The electronic permittivity, maximum zone-centre phonon frequency without LO shift and birefringence of crystals that contain fluorine compared

Here we look at 11 crystals that contain fluorine. Their electronic permittivity, maximum zone-centre phonon frequency without LO shift and birefringence, given in the table, come from calculations with PBE+D3(BJ) carried out in VASP. The mean atomic mass is fixed by the formula, so it is not among the calculated results.

| crystal | structure | electronic relative permittivity | max. phonon at Γ, no LO shift (cm⁻¹) | mean atomic mass (u) | birefringence, extraordinary less ordinary index |
|---|---|---|---|---|---|
| MgB2F8 | P-3m1 | 1.80 | 1202.47 | 17.99 | 0.0000 |
| AsF5 | I4/m | 2.16 | 733.14 | 28.32 | 0.0914 |
| LiAsNF | R3m | 5.30 | 613.75 | 28.72 | −0.7213 |
| GeF4 | I4/mmm | 2.31 | 752.23 | 29.72 | −0.0350 |
| NaAsNF | R3m | 5.45 | 559.59 | 32.73 | −0.6862 |
| SnF4 | I4/mmm | 2.45 | 644.62 | 38.94 | −0.0032 |
| RbZnF3 | cubic perovskite | 2.49 | 363.63 | 41.57 | 0.0000 |
| TaF5 | I4/m | 2.34 | 696.71 | 45.99 | −0.0085 |
| BiF5 | I4/m | 2.68 | 559.49 | 50.66 | 0.0513 |
| RbCdF3 | cubic perovskite | 2.40 | 403.76 | 50.97 | 0.0000 |
| CsF | CsCl type | 2.60 | 78.36 | 75.95 | 0.0000 |

There is a general tendency for the mean atomic mass to be lower in crystals whose maximum zone-centre phonon frequency without LO shift is higher, even if not every pair follows it. One exception is TaF5 compared with NaAsNF. Its maximum zone-centre phonon frequency without LO shift of 696.71 cm⁻¹ exceeds the 559.59 cm⁻¹ of NaAsNF, while its mean atomic mass of 45.99 u is higher than the 32.73 u of NaAsNF. Of all the crystals in the table, MgB2F8 has the highest maximum zone-centre phonon frequency without LO shift, 1202.47 cm⁻¹, and CsF the lowest, 78.36 cm⁻¹.